Electron affinity and minimum direct gap across films with (110) faces

Listed here are 9 films with (110) faces together with their electron affinity and minimum direct gap, each obtained from an optB86b-vdW calculation in VASP 6.6.1. Before these calculations, each structure was relaxed with PBE.

| crystal | crystal structure | film | electron affinity (eV) | minimum direct gap (eV) |
|---|---|---|---|---|
| In2Ge2O7(110) | C2/m | 5.3 Å | 6.07 | 1.64 |
| ZnGeP2(110) | I-42d | 9.7 Å | 4.73 | 1.08 |
| ZnGeAs2(110) | I-42d | 8.1 Å | 4.68 | 0.85 |
| GaCuSe2(110) | I-42d | 10.1 Å | 4.46 | 0.86 |
| InP(110) | zinc blende | 12.6 Å | 4.38 | 0.93 |
| CuCl(110) | zinc blende | 9.6 Å | 4.31 | 1.09 |
| SiGeSn2(110) | Imm2 | 12.4 Å, H-capped | 4.22 | 0.55 |
| SiGe(110) | zinc blende | 9.9 Å, H-capped | 3.56 | 1.13 |
| KI(110) | CsCl type | 15.4 Å | 2.21 | 2.93 |

Whatever the electron affinity, the minimum direct gap varies without any evident dependence on it in this set. No crystal here exceeds KI(110) in minimum direct gap, and none falls below SiGeSn2(110), whose value of 0.55 eV compares with 2.93 eV for KI(110).